**Computed change in volume per atom and distance to the site's neighbours of point defects in crystals that contain sulfur**

The table below lists the change in volume per atom and distance to the site's neighbours of 13 point defects in crystals that contain sulfur. All values were calculated with PET-OMat-S in UPET 0.3.1.

```
crystal    crystal structure                                                                  defect  change in volume (%)  mean distance to neighbours (Å)
FeCu2SnS4               Fmm2                                              Ag-doped, cell of 32 atoms                  1.86                             2.50
Hf2S                    Cmcm  Br-doped, −0.75% biaxial strain in the (11-20) plane, cell of 24 atoms                  0.50                             2.72
MgCdS2                P4/mmm                                               P-doped, cell of 32 atoms                  0.47                             2.64
GePbTeS                  R3m                                                                14.3% As                 −1.94                             2.60
Sn2Pb3S5                C2/m                                              Se-doped, cell of 30 atoms                  1.14                             3.04
Zn2CdS3                 P3m1                                              Cu-doped, cell of 36 atoms                 −0.45                             2.35
CuSbS2                  Pnma                                              Pt-doped, cell of 32 atoms                  2.03                             2.50
Cu2ZnSnS4                I-4                                              Ti-doped, cell of 40 atoms                  1.08                             2.34
PtS                 P4_2/mmc                      12.5% As, −0.75% biaxial strain in the (001) plane                  1.60                             2.37
Mg8TeSeS6                 Cm                                                                12.5% Al                 −0.88                             2.38
Cu3PS4                Pmn2_1                                                                12.5% Sb                  4.84                             2.53
MgHgS2                   R3m                                              As-doped, cell of 28 atoms                  1.31                             2.58
BeCd3S4                P-43m                                               P-doped, cell of 32 atoms                  0.58                             2.15
```

The largest change in volume per atom in the table belongs to Cu3PS4 with 12.5% Sb (4.84 %). The smallest change in volume per atom belongs to GePbTeS with 14.3% As (−1.94 %). Knowing the distance to the site's neighbours of a crystal here tells one little about its change in volume per atom. A similar distance to the site's neighbours does not guarantee a similar change in volume per atom. For GePbTeS with 14.3% As and As-doped MgHgS2 the distance to the site's neighbours is 2.60 Å and 2.58 Å, while the change in volume per atom is −1.94 % and 1.31 %.